# Defect formation energy and gap between filled and empty levels across point defects in crystals that contain oxygen

This screening covered 8 point defects in crystals that contain oxygen. Their defect formation energy and gap between filled and empty levels were computed with PBEsol in VASP and are collected in the table.

```
crystal	crystal structure	defect	defect formation energy (eV)	gap between filled and empty levels (eV)
Mg2GeSnO6	R3	Sn-on-Mg antisite (site 2 of 2), cell of 40 atoms	5.591	1.238
YNbO4	P2_1	O vacancy (site 1 of 4), cell of 23 atoms	5.541	0.059
Zn3AlInO6	R3m	O vacancy (site 3 of 6), cell of 32 atoms	4.458	0.651
Na3SbO3	I-43m	O vacancy, cell of 27 atoms	4.350	1.196
Rh2O3	R-3c	O interstitial, cell of 41 atoms	3.846	0.612
GeO2	Pbcn	H interstitial, cell of 25 atoms	1.279	0.000
Na2LiSbO4	P-6m2	Na-on-Li antisite, −1% biaxial strain in the (0001) plane, cell of 32 atoms	0.824	0.000
AlGaCu2O4	C2/m	H interstitial, +2.4% biaxial strain in the (10-10) plane, cell of 33 atoms	0.613	0.000
```

There is a general trend for the defect formation energy and the gap between filled and empty levels to rise together, although it does not hold for every crystal. The O vacancy in YNbO4 goes against the trend when set beside the O vacancy in Na3SbO3. Its defect formation energy is higher, 5.541 eV against 4.350 eV, while its gap between filled and empty levels is smaller, 0.059 eV against 1.196 eV. Although the defect formation energy of the Sn-on-Mg antisite in Mg2GeSnO6 (5.591 eV) is close to that of the O vacancy in YNbO4 (5.541 eV), their gap between filled and empty levels differs clearly, at 1.238 eV and 0.059 eV. The H interstitial in AlGaCu2O4 and the Sn-on-Mg antisite in Mg2GeSnO6 mark the lower and upper limits of the defect formation energy, with 0.613 eV and 5.591 eV respectively.

Here the defects carry no charge, and the energies refer to atoms taken from or given to the pure elements.